Listed below are 12 crystals of space group P3m1, each with its elastic constant C11 and density as calculated with r2SCAN in VASP 6.6.1.

| crystal | C11 (GPa) | density (g/cm³) |
|---|---|---|
| CdHg2Te2Se | 64.87 | 7.006 |
| MgSnPbTe3 | 74.45 | 6.486 |
| Cd2HgSeS2 | 83.30 | 5.870 |
| AlIn2Sb3 | 86.11 | 5.180 |
| InAlSb2 | 87.79 | 4.960 |
| MgSnPbSe3 | 89.45 | 6.288 |
| MgSnPbS3 | 99.94 | 5.377 |
| Al3BiSbAs | 104.69 | 4.806 |
| AlGaInAs3 | 123.57 | 4.899 |
| Ga3SbAsP | 128.03 | 5.069 |
| Al2InP3 | 151.30 | 3.273 |
| MgTiN2 | 314.36 | 3.814 |

The elastic constant C11 ranges from 64.87 GPa for CdHg2Te2Se to 314.36 GPa for MgTiN2. Broadly, the elastic constant C11 and the density move in opposite directions, with some exceptions. One exception is MgSnPbSe3: its elastic constant C11 is higher than that of AlIn2Sb3 (89.45 GPa against 86.11 GPa), yet its density, 6.288 g/cm³, is higher than that of AlIn2Sb3, 5.180 g/cm³. A further exception is found for MgSnPbS3 and InAlSb2. MgSnPbS3 has the higher elastic constant C11 (99.94 GPa against 87.79 GPa), yet its density of 5.377 g/cm³ is higher than the 4.960 g/cm³ of InAlSb2. Going down the group in the series MgSnPbS3 99.94 GPa, MgSnPbSe3 89.45 GPa, MgSnPbTe3 74.45 GPa, the elastic constant C11 decreases throughout.